## Point defects in crystals that contain thallium compared by distance to the site's neighbours and maximum gap near the Fermi level

Calculated values of distance to the site's neighbours and maximum gap near the Fermi level for 14 point defects in crystals that contain thallium follow. All runs used PBEsol in VASP.

```
crystal	crystal structure	defect	mean distance to neighbours (Å)	max. gap near the Fermi level (eV)
TlBiSeS	R3m	Pt-doped, cell of 28 atoms	2.73	0.2
TlBiTeSe	R3m	Sb-doped, cell of 28 atoms	3.17	0.3
RbTlO	P4/nmm	P-doped, cell of 24 atoms	2.73	0.3
ScTlMo2O8	P-3m1	12.5% P	2.31	0.7
Tl3AsS3	R3m	P-doped, +1.6% biaxial strain in the (0001) plane, cell of 28 atoms	2.12	0.8
VTlO3	Pbcm	P-doped, cell of 40 atoms	2.23	0.9
InTlSe2	I4/mcm	12.5% Mg	3.29	0.9
VTl3Se4	I-43m	6.25% As	2.36	1.1
NbTl3Se2S2	Fmm2	12.5% P, −2.4% biaxial strain in the (001) plane	2.38	1.1
VTl3S4	I-43m	Se-doped, cell of 32 atoms	2.29	1.7
LuTlPI	–	25% S, sheet	2.59	1.8
TlPbI3	Cmcm	8.33% Se	2.93	1.9
TlCl	Cmcm	8.33% Pb, −0.5% biaxial strain in the (100) plane	3.19	2.0
Tl2SiF6	Fm-3m	Pb-doped, cell of 36 atoms	2.99	3.9
```

The maximum gap near the Fermi level is largest for Pb-doped Tl2SiF6 (3.9 eV) and smallest for Pt-doped TlBiSeS (0.2 eV). There is no evident relation between distance to the site's neighbours and maximum gap near the Fermi level in these data. The maximum gap near the Fermi level of Sb-doped TlBiTeSe is 0.3 eV, that of TlCl with 8.33% Pb 2.0 eV, although their distance to the site's neighbours is nearly the same (3.17 Å against 3.19 Å).